Consider the following 11 crystals that contain zirconium. Their volume per atom and formation energy were calculated using VASP at the PBEsol level, and the results are given in the table. The mean atomic mass is not a result of the calculations. It follows directly from the chemical formula.

| crystal | structure | volume per atom (Å³) | formation energy (eV/atom) | mean atomic mass (u) |
|---|---|---|---|---|
| ZrTi2N3 | Immm | 10.21 | -1.90 | 38.16 |
| ZrHfO4 | I4_1/amd | 10.69 | -3.57 | 55.62 |
| ZrHf2NbO8 | Amm2 | 10.75 | -3.31 | 55.76 |
| Zr2Ta3N5 | I4/mmm | 10.99 | -1.42 | 79.53 |
| Zr5HfN6 | C2/m | 11.73 | -1.98 | 59.89 |
| ZrSnPb2O6 | I4mm | 14.05 | -2.04 | 72.03 |
| ZrCu2Pd | P4/mmm | 14.74 | -0.13 | 81.18 |
| ZrRuP | P-62m | 14.92 | -1.20 | 74.42 |
| Zr2SiAs | Pmn2_1 | 17.92 | -0.95 | 71.36 |
| ZrSi2GeS8 | I-4 | 18.35 | -0.58 | 39.71 |
| Zr2HfTiS8 | C222 | 21.90 | -1.39 | 55.44 |

- The volume per atom is largest for Zr2HfTiS8 (21.90 Å³) and smallest for ZrTi2N3 (10.21 Å³).
- Crystals with a larger volume per atom tend, on the whole, to have a higher formation energy as well.
- Compare Zr2HfTiS8 with ZrCu2Pd. The volume per atom of Zr2HfTiS8 is larger (21.90 Å³ against 14.74 Å³), while its formation energy is lower (-1.39 eV/atom against -0.13 eV/atom).
- Averaged over the 3 crystals that contain nitrogen, the volume per atom comes to 10.98 Å³, compared with 15.42 Å³ for the rest.

We cannot tell from such calculations whether every crystal here can be made, and some are known only on paper.